The values in the table come from PBE+D3(BJ) calculations in CP2K and give the effective hole mass, effective electron mass and band gap of 6 crystals that contain sulfur. The crystal structures come from an earlier relaxation with r2SCAN. The formula fixes the mean atomic mass, so this column does not depend on the calculations.

| crystal | structure | mean atomic mass (u) | hole mass (mₑ) | electron mass (mₑ) | band gap (eV) |
|---|---|---|---|---|---|
| Cd3Se2S | R3 | 88 | 0.222 | 0.1 | 0.71 |
| MgCd2S3 | Imm2 | 58 | 0.446 | 0.2 | 1.68 |
| Mg3TeSeS | P3m1 | 52 | 0.505 | 0.2 | 1.53 |
| Zn2CdHg2S5 | Imm2 | 80 | 0.233 | 0.1 | 0.60 |
| LiInS2 | I-42d | 46 | 0.582 | 0.3 | 2.21 |
| Mg2Cd4Te5S | Cm | 97 | 0.242 | 0.1 | 0.93 |

The band gap ranges from 0.60 eV for Zn2CdHg2S5 to 2.21 eV for LiInS2. In most cases, a crystal with a larger effective electron mass also has a larger band gap.

Measured band gaps are usually larger than those that PBE+D3(BJ) gives.